## Maximum gap near the Fermi level and distance to the site's neighbours computed for a set of point defects in crystals that contain zinc

What follows are 11 point defects in crystals that contain zinc with their maximum gap near the Fermi level and distance to the site's neighbours. Every value comes from our own r2SCAN+D3(BJ)-ATM calculations in the unnamed plane-wave code.

| crystal | crystal structure | defect | max. gap near the Fermi level (eV) | mean distance to neighbours (Å) |
|---|---|---|---|---|
| Cu2ZnSnS4 | I-4 | Ca-doped, cell of 32 atoms | 0.61 | 2.6355 |
| Mg2Zn2Hg3Te7 | Cm | In-doped, cell of 28 atoms | 0.73 | 2.8840 |
| ZnCu2GeS4 | Pmn2_1 | Ga-doped, cell of 32 atoms | 1.04 | 2.2728 |
| TiZnO3 | R-3 | Cd-doped, cell of 40 atoms | 3.50 | 2.2483 |
| ZnF2 | rutile | Hg-doped, cell of 48 atoms | 3.66 | 2.2572 |
| ZnWO4 | P2/c | Mo-doped, cell of 24 atoms | 2.95 | 1.9458 |
| Zn3CdO4 | P3m1 | 4.17% Al | 0.23 | 1.8037 |
| Mg2ZnCdO4 | P4/mmm | P-doped, cell of 32 atoms | 0.34 | 2.3804 |
| ZnSiO3 | R-3 | 25% Sn | 3.85 | 2.0173 |
| ZnO | R3m | 6.25% N | 0.99 | 1.9275 |
| ZnCu2SiSe4 | Pmn2_1 | Ga-doped, cell of 32 atoms | 0.48 | 2.5662 |

The largest distance to the site's neighbours belongs to In-doped Mg2Zn2Hg3Te7, with 2.8840 Å, and the smallest distance to the site's neighbours to Zn3CdO4 with 4.17% Al, with 1.8037 Å. We see no clear connection between the maximum gap near the Fermi level and the distance to the site's neighbours in these crystals. Split the table in two: the 6 crystals that contain oxygen average 2.0538 Å in distance to the site's neighbours, and the rest average 2.5231 Å.